Table 1 lists the change in volume per atom and distance to the site's neighbours of 20 point defects in crystals that contain nitrogen, calculated at the r2SCAN level with VASP.

| crystal | crystal structure | defect | change in volume (%) | mean distance to neighbours (Å) |
|---|---|---|---|---|
| Ta4Nb2N3 | C2/m | 25% Sb | 6.239 | 2.624 |
| Zr2Hf2CN3 | R-3m | Sn-doped, cell of 32 atoms | 1.824 | 2.411 |
| Y3Sc2InN6 | P2/m | Mg-doped, cell of 24 atoms | -0.061 | 2.404 |
| Ti2N2O | Cmc2_1 | P-doped, cell of 30 atoms | 1.497 | 2.391 |
| Sc2AlInN4 | I-4m2 | Cd-doped, cell of 32 atoms | 0.865 | 2.379 |
| Nb3V2CN4 | Amm2 | 25% B | 4.244 | 2.356 |
| Al2Ga4As3N3 | P3m1 | In-doped, cell of 36 atoms | 1.291 | 2.290 |
| ScAlN2 | R-3m | Hg-doped, cell of 32 atoms | 3.966 | 2.278 |
| ScN | rock salt | 12.5% Zr | 0.487 | 2.246 |
| ZrTiCN | P4mm | 12.5% V | -2.307 | 2.210 |
| InAlN2 | P3m1 | 25% C | 2.000 | 2.127 |
| AlGa2In3N6 | P3m1 | Sn-doped, cell of 36 atoms | 1.824 | 2.105 |
| Ti8CN3 | P-4m2 | O-doped, cell of 24 atoms | -0.146 | 2.098 |
| TiNbCN | P-6m2 | 16.7% Mn | -0.098 | 2.060 |
| Ga5In3N8 | P3m1 | Mn-doped, cell of 48 atoms | 0.197 | 2.005 |
| Al5GaN6 | P3m1 | 5.56% C | 0.940 | 1.959 |
| AlN | wurtzite | 5.56% C | 1.013 | 1.959 |
| AlGaB4N6 | Pm | Ge-doped, cell of 24 atoms | 6.304 | 1.866 |
| Si3N4 | I-43d | Al-doped, cell of 28 atoms | 1.526 | 1.855 |
| AlGaIn2N4 | Cm | 25% Si | -0.742 | 1.785 |

The distance to the site's neighbours ranges from 1.785 Å for AlGaIn2N4 with 25% Si to 2.624 Å for Ta4Nb2N3 with 25% Sb. For these crystals, knowing the change in volume per atom gives little indication of the distance to the site's neighbours. Averaged over the 6 crystals that contain gallium, the distance to the site's neighbours is 2.002 Å. The remaining ones average 2.243 Å.